## Results for point defects in crystals that contain nitrogen: gap between filled and empty levels and defect formation energy

Entries: 8 point defects in crystals that contain nitrogen. Columns: gap between filled and empty levels and defect formation energy, as calculated with r2SCAN in GPAW.

| crystal | crystal structure | defect | gap between filled and empty levels (eV) | defect formation energy (eV) |
|---|---|---|---|---|
| ScAl2N3 | Immm | H interstitial, cell of 31 atoms | 0.0 | 2.77 |
| Al6PN5 | Cm | Al vacancy (site 2 of 6), cell of 35 atoms | 0.7 | 1.94 |
| Al2InN3 | Cmc2_1 | In-on-Al antisite (site 1 of 2), cell of 24 atoms | 1.9 | 3.43 |
| AlBN2 | R3m | Al vacancy, cell of 27 atoms | 1.3 | 7.52 |
| Al6P5N | P31m | Al vacancy (site 3 of 3), cell of 35 atoms | 0.0 | 4.99 |
| AlIn3N4 | Pm | Al-on-In antisite (site 2 of 3), cell of 32 atoms | 0.9 | -3.06 |
| Cu3N | ReO3 type | F interstitial, cell of 33 atoms | 0.0 | -2.33 |
| InAlN2 | P3m1 | N vacancy (next to 3 Al and 1 In), cell of 35 atoms | 0.0 | 4.29 |

In this set, the defect formation energy does not follow the gap between filled and empty levels in any clear way. Neutral defects only, with the pure elements as the source and sink of atoms.